The calculations used PBEsol as implemented in VASP. They were carried out for 8 silicon vacancies in crystals that contain silicon. The table gives the resulting defect formation energy, maximum shift of a host atom and outward shift of the neighbours.

| crystal | crystal structure | defect | defect formation energy (eV) | max. shift of a host atom (Å) | mean outward shift of neighbours (Å) |
|---|---|---|---|---|---|
| TiNiSi2 | P4/mmm | Si vacancy (site 2 of 2), cell of 31 atoms | -0.3 | 1.7 | -0.122 |
| PdPt7Si7Ge | Pm | Si vacancy (site 4 of 5), cell of 31 atoms | 1.2 | 0.1 | -0.005 |
| WMo2Si6 | C222 | Si vacancy (next to 4 Mo, 5 Si and 1 W), cell of 35 atoms | 1.6 | 0.2 | -0.056 |
| WMoSi2Ge2 | P4mm | Si vacancy (next to 5 Ge, 4 Mo and 1 W), cell of 23 atoms | 2.4 | 0.2 | -0.033 |
| W3MoSi7Ge | Cm | Si vacancy (site 7 of 7), cell of 35 atoms | 2.9 | 0.1 | -0.029 |
| Si5Ge2 | R3m | Si vacancy (site 3 of 10), cell of 41 atoms | 3.1 | 1.9 | -0.533 |
| Si | I4_1/amd | Si vacancy, −0.8% biaxial strain in the (001) plane, cell of 31 atoms | 3.3 | 0.5 | -0.342 |
| Si4SnC5 | P3m1 | Si vacancy (site 3 of 4), cell of 29 atoms | 7.4 | 0.4 | 0.340 |

Where the maximum shift of a host atom is larger, the outward shift of the neighbours is mostly smaller. Compare the Si vacancy in Si4SnC5 with the Si vacancy in W3MoSi7Ge. The Si vacancy in Si4SnC5 has the larger maximum shift of a host atom of the two, 0.4 Å against 0.1 Å. Its outward shift of the neighbours is still larger, 0.340 Å against -0.029 Å. This pair is an exception. The largest outward shift of the neighbours in the table belongs to the Si vacancy in Si4SnC5, with 0.340 Å. The smallest belongs to the Si vacancy in Si5Ge2, with -0.533 Å.